## Computed band gap and ionisation energy for a set of films that contain selenium

Calculated values (revTPSS, VASP 6.6.1) of the band gap and ionisation energy for 10 films that contain selenium follow. All calculations use structures relaxed earlier with r2SCAN.

```
crystal	crystal structure	film	band gap (eV)	ionisation energy (eV)
MgSe(11-20)	wurtzite	8.4 Å	3.214	6.4
Cd2SeS(100)	Pmn2_1	4.3 Å	2.196	5.9
CdSe(11-20)	wurtzite	8.6 Å	1.749	5.9
Cd3Se2S(010)	Cmc2_1	11.0 Å	1.425	5.8
MgCd2Te2Se(11-20)	P3m1	8.9 Å	1.955	5.6
Mg4Se3S(11-20)	P-6m2	11.1 Å	2.545	5.4
Sn3Te2Se(11-20)	P-3m1	8.7 Å	0.704	4.6
Sn3TeSe2(11-20)	P-3m1	8.7 Å	0.783	4.6
Pb5SeS4(100)	C2/m	18.5 Å	0.672	4.5
SrMgSe2(110)	P4/mmm	14.8 Å	1.259	4.5
```

On the whole, sorting by band gap also sorts by ionisation energy, with some departures. Mg4Se3S(11-20) and CdSe(11-20) do not fit. The band gap is larger for Mg4Se3S(11-20) (2.545 eV against 1.749 eV), while the ionisation energy of Mg4Se3S(11-20) is lower (5.4 eV against 5.9 eV). For the 4 crystals that contain magnesium, the mean band gap is 2.243 eV, against 1.255 eV for the others. Of all entries, MgSe(11-20) has the largest band gap, at 3.214 eV, and Pb5SeS4(100) the smallest, at 0.672 eV.